# Calculated Fermi velocity and density of states near the Fermi level of crystals that contain carbon

Using the unnamed code at the r2SCAN+SOC level, we obtain the Fermi velocity and density of states near the Fermi level of 8 crystals that contain carbon, listed in the table. We first relax all structures with PBEsol and then run the calculations on them. We take the mean atomic mass directly from the formula, not from the calculations.

```json
[
  {"crystal": "Hf2CN (P-3m1)", "mean atomic mass (u)": 95.75, "mean Fermi velocity (×10⁵ m/s)": 5.94, "DOS within 0.2 eV of the Fermi level (states/eV per atom)": 0.3},
  {"crystal": "Zr2CN (P4/mmm)", "mean atomic mass (u)": 52.12, "mean Fermi velocity (×10⁵ m/s)": 8.59, "DOS within 0.2 eV of the Fermi level (states/eV per atom)": 0.2},
  {"crystal": "Ta2C (R-3m)", "mean atomic mass (u)": 124.64, "mean Fermi velocity (×10⁵ m/s)": 3.57, "DOS within 0.2 eV of the Fermi level (states/eV per atom)": 0.5},
  {"crystal": "HfTiCN (R3m)", "mean atomic mass (u)": 63.09, "mean Fermi velocity (×10⁵ m/s)": 6.95, "DOS within 0.2 eV of the Fermi level (states/eV per atom)": 0.3},
  {"crystal": "TaNbC2 (P-3m1)", "mean atomic mass (u)": 74.47, "mean Fermi velocity (×10⁵ m/s)": 4.76, "DOS within 0.2 eV of the Fermi level (states/eV per atom)": 0.4},
  {"crystal": "YC2 (P6/mmm)", "mean atomic mass (u)": 37.64, "mean Fermi velocity (×10⁵ m/s)": 6.28, "DOS within 0.2 eV of the Fermi level (states/eV per atom)": 0.4},
  {"crystal": "TaC (WC type)", "mean atomic mass (u)": 96.48, "mean Fermi velocity (×10⁵ m/s)": 3.92, "DOS within 0.2 eV of the Fermi level (states/eV per atom)": 0.7},
  {"crystal": "TaPC2 (R3m)", "mean atomic mass (u)": 58.99, "mean Fermi velocity (×10⁵ m/s)": 2.71, "DOS within 0.2 eV of the Fermi level (states/eV per atom)": 0.6}
]
```

The density of states near the Fermi level and the Fermi velocity tend to run in opposite directions: where the density of states near the Fermi level is higher, the Fermi velocity is usually lower. A comparison of YC2 and Hf2CN runs against this tendency. YC2 has the higher density of states near the Fermi level of the two (0.4 states/eV per atom against 0.3 states/eV per atom), while its Fermi velocity (6.28 ×10⁵ m/s) is higher than that of Hf2CN (5.94 ×10⁵ m/s). The density of states near the Fermi level is highest for TaC, at 0.7 states/eV per atom, and lowest for Zr2CN, at 0.2 states/eV per atom.